The following values of work function, surface energy and density of states near the Fermi level were obtained from PBEsol calculations in Quantum ESPRESSO for 11 films with (11-20) faces that contain sulfur.

| crystal | crystal structure | film | work function (eV) | surface energy (J/m²) | DOS within 0.2 eV of the Fermi level (states/eV per atom) |
|---|---|---|---|---|---|
| InAgTeS(11-20) | R3m | 5.9 Å | 4.76 | 0.55 | 0.626 |
| VTl2CS(11-20) | P-6m2 | 5.2 Å | 3.89 | 0.63 | 0.600 |
| Ti2CS(11-20) | P6_3/mmc | 7.9 Å | 3.80 | 2.55 | 0.488 |
| NiS(11-20) | R3m | 14.1 Å | 5.26 | 0.81 | 0.421 |
| PtTeS(11-20) | P3m1 | 7.7 Å | 5.12 | 1.06 | 0.724 |
| InAgSeS(11-20) | R3m | 5.8 Å | 4.82 | 0.67 | 0.492 |
| LiNiSO(11-20) | R3m | 4.6 Å | 4.80 | 0.91 | 0.671 |
| TaHgS2(11-20) | R-3m | 5.0 Å | 5.17 | 0.71 | 0.263 |
| LiNiSeS(11-20) | P3m1 | 5.2 Å | 4.80 | 0.71 | 0.703 |
| ZnCoSO(11-20) | P3m1 | 5.2 Å | 4.92 | 0.20 | 0.542 |
| NaMoSO(11-20) | R3m | 7.6 Å | 2.74 | 0.23 | 0.365 |

There is no clear tendency linking the surface energy to the density of states near the Fermi level here. Although the density of states near the Fermi level of Ti2CS(11-20) (0.488 states/eV per atom) is close to that of InAgSeS(11-20) (0.492 states/eV per atom), their surface energy differs clearly: 2.55 J/m² against 0.67 J/m². The density of states near the Fermi level ranges from 0.263 states/eV per atom for TaHgS2(11-20) to 0.724 states/eV per atom for PtTeS(11-20).